**Table of formation energy and band gap for crystals of space group Imm2 that contain oxygen**

Using GPAW with PBEsol, we computed the formation energy and band gap of 9 crystals of space group Imm2 that contain oxygen. The results are listed in the table. No calculation was needed for the mean atomic mass, as it was obtained from the formula of each crystal.

| crystal | formation energy (eV/atom) | mean atomic mass (u) | band gap (eV) |
|---|---|---|---|
| Ti3GeO4 | -2.21 | 35.03 | 0.0 |
| BaZrAl2O6 | -3.00 | 37.85 | 3.2 |
| SrHfAl2O6 | -3.11 | 41.61 | 4.0 |
| TaNbV2O8 | -2.60 | 41.98 | 0.0 |
| Hf2TiSiO8 | -3.12 | 46.74 | 2.3 |
| CdCu3Sn2O8 | -1.07 | 47.75 | 0.0 |
| LaAl2BiO6 | -2.76 | 49.78 | 2.9 |
| NbRhIr2O8 | -1.35 | 59.02 | 0.0 |
| Hf2Pb4Sb2O13 | -2.01 | 77.97 | 1.4 |

Splitting the table into the 3 crystals that contain aluminium and the rest gave a mean band gap of 3.4 eV for the first group and 0.6 eV for the second. I found that a larger band gap usually went together with a lower formation energy. BaZrAl2O6 and Hf2TiSiO8 went against this. With 3.2 eV, BaZrAl2O6 had a larger band gap than Hf2TiSiO8, which had 2.3 eV. Even so, the formation energy of BaZrAl2O6, -3.00 eV/atom, was higher than that of Hf2TiSiO8, -3.12 eV/atom.